**Calculated minimum direct gap, ionisation energy and electron affinity across films that contain oxygen**

The table below lists the minimum direct gap, ionisation energy and electron affinity of 9 films that contain oxygen, all calculated with WC in Quantum ESPRESSO. The structures used here had been relaxed beforehand with a different method, PBE.

| crystal | crystal structure | film | minimum direct gap (eV) | ionisation energy (eV) | electron affinity (eV) |
|---|---|---|---|---|---|
| TiSiO4(100) | Cmmm | 9.4 Å | 0.669 | 7.484 | 6.815 |
| NaInO2(10-10) | R-3m | 5.7 Å | 0.699 | 5.758 | 5.059 |
| ZnCdO2(11-20) | P3m1 | 6.9 Å | 0.881 | 5.874 | 4.993 |
| GeO2(100) | rutile | 11.2 Å | 1.697 | 8.306 | 6.609 |
| TiO2(110) | I4_1/amd | 4.0 Å | 1.849 | 6.023 | 4.174 |
| ZrTiO4(010) | P2_12_12 | 10.3 Å | 2.929 | 6.723 | 3.800 |
| NaLuO2(001) | I4_1/amd | 10.1 Å | 3.033 | 4.371 | 1.379 |
| MgO(001) | rock salt | 17.0 Å | 3.659 | 5.255 | 1.596 |
| AlPO4(001) | P2_1 | 13.5 Å | 4.504 | 7.839 | 3.334 |

Crystals with a larger electron affinity tend to have a smaller minimum direct gap, though there are exceptions. Exceptions exist. Take AlPO4(001): its electron affinity, 3.334 eV, is larger than that of NaLuO2(001), 1.379 eV. Yet its minimum direct gap, 4.504 eV, is larger than that of NaLuO2(001), 3.033 eV. Of all entries, AlPO4(001) has the largest minimum direct gap at 4.504 eV, and TiSiO4(100) has the smallest minimum direct gap at 0.669 eV.